## Computed volume per atom, formation energy and lattice parameter c of crystals of space group I-42m

Calculations with OFR2, performed in VASP, yield the volume per atom, formation energy and lattice parameter c of the 10 crystals of space group I-42m listed below.

```json
[
  {"crystal": "Ag2HgSiTe4", "volume per atom (Å³)": 30.727, "formation energy (eV/atom)": -0.097, "c (Å)": 12.462},
  {"crystal": "AlCd2AgSe4", "volume per atom (Å³)": 26.130, "formation energy (eV/atom)": -0.658, "c (Å)": 11.534},
  {"crystal": "CdAu2SiTe4", "volume per atom (Å³)": 30.227, "formation energy (eV/atom)": -0.109, "c (Å)": 12.255},
  {"crystal": "CdAu2SnTe4", "volume per atom (Å³)": 32.468, "formation energy (eV/atom)": -0.156, "c (Å)": 12.671},
  {"crystal": "MgCd2HgSe4", "volume per atom (Å³)": 27.771, "formation energy (eV/atom)": -0.710, "c (Å)": 12.152},
  {"crystal": "CdAu2GeTe4", "volume per atom (Å³)": 30.921, "formation energy (eV/atom)": -0.110, "c (Å)": 12.368},
  {"crystal": "Cu2HgSiTe4", "volume per atom (Å³)": 27.373, "formation energy (eV/atom)": -0.119, "c (Å)": 11.756},
  {"crystal": "GaCd2AgSe4", "volume per atom (Å³)": 26.235, "formation energy (eV/atom)": -0.567, "c (Å)": 11.568},
  {"crystal": "InCd2AgSe4", "volume per atom (Å³)": 27.840, "formation energy (eV/atom)": -0.561, "c (Å)": 11.992},
  {"crystal": "TlCd2AgSe4", "volume per atom (Å³)": 28.404, "formation energy (eV/atom)": -0.428, "c (Å)": 12.134}
]
```

A larger volume per atom goes, as a rule, with a larger lattice parameter c. A counterexample is provided by CdAu2GeTe4 and Ag2HgSiTe4. The volume per atom is 30.921 Å³ for CdAu2GeTe4 and 30.727 Å³ for Ag2HgSiTe4, so that of CdAu2GeTe4 is larger. The lattice parameter c is 12.368 Å for CdAu2GeTe4 and 12.462 Å for Ag2HgSiTe4, so that of CdAu2GeTe4 is smaller.